Calculations with LDA in SIESTA 5.4.2 supplied the maximum atomic spin moment and maximum gap near the Fermi level of the 13 point defects in crystals that contain oxygen shown in the table. The crystal structures were relaxed beforehand with PBEsol.

| crystal | crystal structure | defect | max. spin moment of an atom (μB) | max. gap near the Fermi level (eV) |
|---|---|---|---|---|
| CO2 | Ima2 | 12.5% P | 0.773 | 2.47 |
| MgZn3O4 | Pmm2 | Mg vacancy, −1% biaxial strain in the (001) plane, cell of 31 atoms | 0.287 | 1.44 |
| Hf3TiO8 | I-42m | Hf vacancy (8-fold site), cell of 23 atoms | 0.497 | 2.84 |
| HfSiO4 | I4_1/amd | K-doped, cell of 48 atoms | 0.162 | 4.78 |
| NaNO3 | R-3c | Na vacancy, cell of 39 atoms | 0.055 | 2.85 |
| PbTiO3 | P4mm | 25% Ga | 0.493 | 1.03 |
| SnSiO4 | Cmmm | Si vacancy, +1.5% biaxial strain in the (010) plane, cell of 23 atoms | 0.529 | 1.71 |
| BeO | wurtzite | F interstitial, cell of 37 atoms | 0.544 | 5.28 |
| SiO2 | C2 | 12.5% Al | 0.253 | 5.73 |
| ZrO2 | Ccce | Nb-doped, +2% biaxial strain in the (110) plane, cell of 24 atoms | 0.723 | 3.28 |
| InGaZnO4 | R3m | In vacancy, cell of 27 atoms | 0.512 | 1.51 |
| ZnO | wurtzite | As-doped, cell of 36 atoms | 0.413 | 0.37 |
| AlGaCu2O4 | C2/m | Al vacancy, +2.4% biaxial strain in the (10-10) plane, cell of 31 atoms | 0.342 | 0.83 |

The maximum gap near the Fermi level ranges from 0.37 eV for As-doped ZnO to 5.73 eV for SiO2 with 12.5% Al. Knowing the maximum gap near the Fermi level of one of these crystals gives little indication of its maximum atomic spin moment.